Table of electron affinity and minimum direct gap, films with (11-20) faces

The table below lists electron affinity and minimum direct gap for 19 films with (11-20) faces. All values were calculated with WC in SIESTA. Structures were not relaxed in these runs. They had been relaxed earlier with PBE.

```
crystal             crystal structure             film  electron affinity (eV)  minimum direct gap (eV)
SiGe3Sn2(11-20)                  P3m1  6.4 Å, H-capped                     3.5                     1.43
HgSnCO(11-20)                     R3m            7.2 Å                     4.3                     0.79
AlBSbAs(11-20)                    R3m            7.8 Å                     4.3                     0.48
Ga2InAs3(11-20)                  P3m1            8.4 Å                     3.9                     1.06
CdZnS2(11-20)                     R3m            6.0 Å                     3.8                     2.22
AlGa2N3(11-20)                   P3m1            8.0 Å                     3.9                     1.68
Al2In3As2P3(11-20)                R3m            8.3 Å                     3.9                     1.49
HfSiC2(11-20)                     R3m            9.9 Å                     2.7                     0.90
Mg3HgSeS3(11-20)                 P3m1            6.2 Å                     3.4                     2.31
ZnAlInO4(11-20)                   R3m            4.9 Å                     4.4                     1.30
BN(11-20)                    wurtzite            8.9 Å                     2.9                     4.19
LiNbO3(11-20)                     R3c            5.2 Å                     2.8                     3.46
SiC(11-20)                   wurtzite  6.2 Å, H-capped                     2.0                     3.34
Mg3ZnO4(11-20)                   P3m1            6.6 Å                     2.9                     2.47
MgCd2Te2Se(11-20)                P3m1            9.1 Å                     3.8                     1.79
In2SbP(11-20)                    P3m1            4.4 Å                     3.5                     1.67
AgBiAsI(11-20)                   P3m1            4.3 Å                     3.7                     1.28
Na2TaNbO6(11-20)                  R-3           11.1 Å                     3.6                     2.72
Ca2ClF3(11-20)                    R3m            5.9 Å                     0.8                     5.39
```

In most cases, a larger minimum direct gap goes with a smaller electron affinity. Compare CdZnS2(11-20) and HfSiC2(11-20). Minimum direct gap: 2.22 eV and 0.90 eV. Electron affinity: 3.8 eV and 2.7 eV. So CdZnS2(11-20) has the larger minimum direct gap but the larger electron affinity.